# Crystals of space group P-6 that contain selenium: calculated lattice parameter c, formation energy and mean nearest-neighbour distance

For 6 crystals of space group P-6 that contain selenium, the lattice parameter c, formation energy and mean nearest-neighbour distance were calculated with PBE in CP2K 2026.2. The values are collected in the following table.

| crystal | c (Å) | formation energy (eV/atom) | mean nearest-neighbour distance (Å) |
|---|---|---|---|
| LiY3TeSeS3 | 4.3183 | -1.4745 | 2.5376 |
| MgHgPbSe3 | 3.6367 | -0.3119 | 2.8517 |
| CdHgPbSe3 | 3.6950 | -0.1340 | 2.8932 |
| CaHgPbSe3 | 4.4988 | -0.5030 | 2.9008 |
| SrHgPbSe3 | 4.8043 | -0.5331 | 2.9252 |
| BaHgPbSe3 | 5.1196 | -0.5686 | 2.9539 |

In general, a larger lattice parameter c goes with a larger mean nearest-neighbour distance, although the trend is not strict. One counterexample is LiY3TeSeS3, whose lattice parameter c of 4.3183 Å is larger than that of MgHgPbSe3 (3.6367 Å). Its mean nearest-neighbour distance of 2.5376 Å is nevertheless smaller than the 2.8517 Å found for MgHgPbSe3. Of all entries, BaHgPbSe3 shows the largest lattice parameter c and MgHgPbSe3 the smallest, with values of 5.1196 Å and 3.6367 Å. In the series MgHgPbSe3 3.6367 Å, CaHgPbSe3 4.4988 Å, SrHgPbSe3 4.8043 Å, BaHgPbSe3 5.1196 Å, one element is replaced by the next heavier member of its group, and the lattice parameter c rises at each step.